Calculated electronic permittivity, birefringence and band gap for crystals that contain lithium

The table below lists electronic permittivity, birefringence and band gap for 6 crystals that contain lithium, calculated with LDA in Quantum ESPRESSO 7.5. Before these calculations, all structures were relaxed with PBE. The mean atomic mass needs no calculation, since it follows from the formula of each crystal.

| crystal | structure | electronic relative permittivity | mean atomic mass (u) | birefringence, extraordinary less ordinary index | band gap (eV) |
|---|---|---|---|---|---|
| Li2ZrN2 | P-3m1 | 7.69 | 26.6 | −0.6277 | 1.6 |
| Li2HfN2 | P-3m1 | 7.14 | 44.1 | −0.5530 | 1.8 |
| Li4SO | P4/mmm | 3.63 | 12.6 | 0.0100 | 2.6 |
| LiI | wurtzite | 3.21 | 66.9 | 0.0111 | 4.1 |
| LiBr | wurtzite | 2.81 | 43.4 | 0.0089 | 4.5 |
| Li2O | antifluorite | 2.93 | 10.0 | 0.0000 | 4.8 |

Li2ZrN2 has the highest electronic permittivity here, at 7.69, and LiBr the lowest, at 2.81. There is a tendency for the band gap to go down as the electronic permittivity goes up, with some exceptions. Compare Li2O and LiBr: electronic permittivity 2.93 and 2.81, band gap 4.8 eV and 4.5 eV. Here the crystal with the higher electronic permittivity has the larger band gap, against the trend.